### The minimum direct gaps of crystals that contain silicon

None of the values in this table are measured. The minimum direct gaps of these 7 crystals that contain silicon come from PW91 calculations carried out in Quantum ESPRESSO. Before these calculations, the structures had been relaxed with PBE, which is not the method used for the values here. One column is not a result of the calculations at all: the mean atomic mass is given by the formula.

```
crystal,minimum direct gap (eV),mean atomic mass (u)
SiGe (Pmma),0.5,50
SiGe (P3m1),0.9,50
Si4PbC5 (R3m),1.0,38
ZrHfSi2O8 (I-4),4.5,38
Si5Ge (P2/m),0.7,36
Si3Ge2C5 (P3m1),3.2,29
SiO2 (P6_222),5.8,20
```

The minimum direct gap runs from 0.5 eV for SiGe (Pmma) up to 5.8 eV for SiO2. Compare mean atomic mass and minimum direct gap and you find that the higher the mean atomic mass, the smaller the minimum direct gap, in most but not all cases.

The tendency does not hold everywhere. Take Si4PbC5 and Si5Ge: Si4PbC5 has the higher mean atomic mass, 38 u against 36 u, but its minimum direct gap of 1.0 eV is larger than the 0.7 eV of Si5Ge. It helps to group the crystals. Those that contain germanium, 4 in all, have a mean minimum direct gap of 1.3 eV, while the others come to 3.8 eV.